None of the values in this table are measured. The distance to the site's neighbours and maximum atomic spin moment of these 6 point defects in crystals that contain molybdenum come from PBE calculations carried out in GPAW 26.7.0.

| crystal | crystal structure | defect | mean distance to neighbours (Å) | max. spin moment of an atom (μB) |
|---|---|---|---|---|
| W2MoSeS5 | – | Bi-doped, sheet, cell of 27 atoms | 2.90 | 0.174 |
| AlMo3 | Pm-3n | 25% Mn | 2.76 | 2.552 |
| MoSe2 | – | 25% Fe, sheet | 2.48 | 2.018 |
| MoSeS | – | V-doped, sheet, cell of 36 atoms | 2.44 | 0.321 |
| FeCoMo4B4 | P4/m | 25% Ga | 2.21 | 1.909 |
| Ti3Al2Mo3C4 | P3m1 | 16.7% Mn | 1.94 | 1.771 |

Of all the crystals listed, Bi-doped W2MoSeS5 has the largest distance to the site's neighbours (2.90 Å) and Ti3Al2Mo3C4 with 16.7% Mn the smallest (1.94 Å). Sorting the table by maximum atomic spin moment does not put the distance to the site's neighbours in any recognisable order. Averaged over the 3 crystals that contain selenium, the distance to the site's neighbours is 2.61 Å, compared with 2.30 Å for the remaining ones.